Table of minimum direct gaps for crystals that contain niobium

Calculated with r2SCAN in VASP 6.6.1, the minimum direct gaps of 8 crystals that contain niobium are collected in the table below. PBEsol was used beforehand to relax the crystal structures. No calculation is involved in the mean atomic mass, which is taken from the formula.

| crystal | minimum direct gap (eV) | mean atomic mass (u) |
|---|---|---|
| LiNbO3 (R-3) | 4.412 | 29.6 |
| MgNb2O6 (Pbcn) | 4.103 | 34.0 |
| Mg2ScNbO6 (Pmm2) | 3.286 | 28.2 |
| KCaHfNbO6 (F-43m) | 2.966 | 44.7 |
| Nb2O5 (P2/m) | 2.888 | 38.0 |
| KCaZrNbO6 (F-43m) | 2.855 | 35.9 |
| TaNbO5 (I4mm) | 1.733 | 50.6 |
| NbSbO4 (Cmmm) | 0.470 | 46.4 |

The largest minimum direct gap in the table belongs to LiNbO3 (4.412 eV), the smallest to NbSbO4 (0.470 eV). Mean atomic mass and minimum direct gap tend to move in opposite directions here: a larger minimum direct gap mostly comes with a lower mean atomic mass. One exception is KCaHfNbO6: its minimum direct gap is larger than that of KCaZrNbO6 (2.966 eV against 2.855 eV), yet its mean atomic mass is higher (44.7 u against 35.9 u).